Crystals that contain tin and their mean nearest-neighbour distance and Debye temperature

For 8 crystals that contain tin, the mean nearest-neighbour distance and Debye temperature were calculated with rigid-ion Morse. The program used was LAMMPS. The table below shows the results.

| crystal | structure | mean nearest-neighbour distance (Å) | elastic Debye temperature (K) |
|---|---|---|---|
| BaSrZrSnO6 | Pmmm | 2.2259 | 535 |
| Ba4TiSn3O12 | Im-3m | 2.1994 | 502 |
| Ba3TiSn2O9 | P4/mmm | 2.1911 | 508 |
| ZrSnO4 | P2_1/c | 2.0744 | 670 |
| Mg3ZnSn2O8 | R-3m | 1.9720 | 457 |
| MgZn3Sn2O8 | R-3m | 1.9676 | 425 |
| Mg4SiSnO8 | C2/m | 1.9184 | 599 |
| Mg2GeSnO6 | Cm | 1.8701 | 505 |

Of all crystals in the table, ZrSnO4 has the highest Debye temperature and MgZn3Sn2O8 the lowest. Knowing the Debye temperature of a crystal in this table does not tell us much about its mean nearest-neighbour distance. This type of calculation does not establish that all of these crystals can be made, and some of them have never existed outside calculations.